Comparison of density and volume per atom across crystals of space group R3m

Calculations with PBEsol in Quantum ESPRESSO gave the density and volume per atom of the 14 crystals of space group R3m shown below. Unlike the other columns, the mean atomic mass requires no calculation, only the formula.

```
crystal     density (g/cm³)  mean atomic mass (u)  volume per atom (Å³)
Al2Ga2P3N              3.46                 37.54                 18.02
Cd2PCl                 4.45                 72.81                 27.19
VCu3SeS3               4.50                 52.09                 19.22
Zn7Se3S4               4.77                 58.77                 20.46
Be5Hg2TeS6             5.01                 54.73                 18.12
SnGeSiC                5.22                 57.86                 18.41
GaInSbAs               5.59                 95.31                 28.30
GeSn5C4                6.56                 71.42                 18.09
LiMn2NiSb2             6.70                 69.84                 17.32
Hg2AsBr                7.37                139.00                 31.31
ZnHg4Se5               7.61                126.26                 27.55
CoNi2Cu                9.40                 59.97                 10.59
Zr3Ta4C7              11.03                 77.25                 11.63
Ag3Au3Sn2             12.98                143.99                 18.42
```

The density and the mean atomic mass broadly increase together across the table. Compare CoNi2Cu and GaInSbAs. The density is higher for CoNi2Cu (9.40 g/cm³) than for GaInSbAs (5.59 g/cm³), while the mean atomic mass is lower for CoNi2Cu (59.97 u) than for GaInSbAs (95.31 u). The volume per atom of GaInSbAs is 28.30 Å³, that of CoNi2Cu is 10.59 Å³. Since density is mean atomic mass over volume per atom, the larger volume makes GaInSbAs less dense than CoNi2Cu, despite its heavier atoms. Likewise, the density of SnGeSiC is higher than that of Cd2PCl (5.22 g/cm³ against 4.45 g/cm³), but its mean atomic mass, at 57.86 u, is lower than that of Cd2PCl (72.81 u). With a volume per atom of 27.19 Å³ against 18.41 Å³ for SnGeSiC, Cd2PCl is the less dense of the two. Its heavier atoms do not offset this. Density is the ratio of mean atomic mass to volume per atom. The 3 crystals that contain sulfur have a mean density of 4.76 g/cm³, against 7.31 g/cm³ for the others. Of all entries, Ag3Au3Sn2 has the highest density, at 12.98 g/cm³. Al2Ga2P3N has the lowest, at 3.46 g/cm³.